Table of mean nearest-neighbour distance and surface energy for films with (11-20) faces

This table collects mean nearest-neighbour distance and surface energy for 15 films with (11-20) faces, all obtained from PET-OMAD-S+D3(BJ) calculations in UPET 0.3.1.

```
crystal           crystal structure    film  mean nearest-neighbour distance (Å)  surface energy (J/m²)
GaBPN(11-20)                    R3m   8.0 Å                                 1.71                    1.9
Sc2AlInN4(11-20)               P3m1   8.7 Å                                 1.98                    1.9
MgZnO2(11-20)                  R-3m   7.6 Å                                 2.04                    2.5
B3SbAs2(11-20)                 P3m1   7.0 Å                                 2.05                    1.8
CdSnO3(11-20)                   R-3  11.0 Å                                 2.07                    1.5
YScInN3(11-20)                 P3m1   6.7 Å                                 2.14                    2.6
MgZn2SeS2(11-20)               P3m1   5.9 Å                                 2.30                    0.8
AlP(11-20)                 wurtzite  15.5 Å                                 2.33                    1.2
Al4InP5(11-20)                  R3m   7.8 Å                                 2.34                    1.2
Ga3In2P5(11-20)                 R3m   4.0 Å                                 2.35                    0.9
Al3As2P(11-20)                 P3m1   9.9 Å                                 2.38                    1.1
Ga5As4P(11-20)                  R3m   6.0 Å                                 2.40                    1.0
Al2SbP(11-20)                   R3m  18.5 Å                                 2.42                    0.9
ZnCdSe2(11-20)                  R3m   6.1 Å                                 2.44                    0.6
In2AsP(11-20)                   R3m  10.6 Å                                 2.55                    0.9
```

Most crystals with a higher surface energy show a smaller mean nearest-neighbour distance. One exception is Al3As2P(11-20) against MgZn2SeS2(11-20): Al3As2P(11-20) has the higher surface energy (1.1 J/m² against 0.8 J/m²), yet its mean nearest-neighbour distance is larger (2.38 Å against 2.30 Å). The comparison of YScInN3(11-20) with GaBPN(11-20) gives another exception. The values of surface energy are 2.6 J/m² for YScInN3(11-20) and 1.9 J/m² for GaBPN(11-20), and those of mean nearest-neighbour distance are 2.14 Å and 1.71 Å. The surface energy of YScInN3(11-20) is thus higher, while its mean nearest-neighbour distance is larger. The mean nearest-neighbour distance ranges from 1.71 Å for GaBPN(11-20) to 2.55 Å for In2AsP(11-20).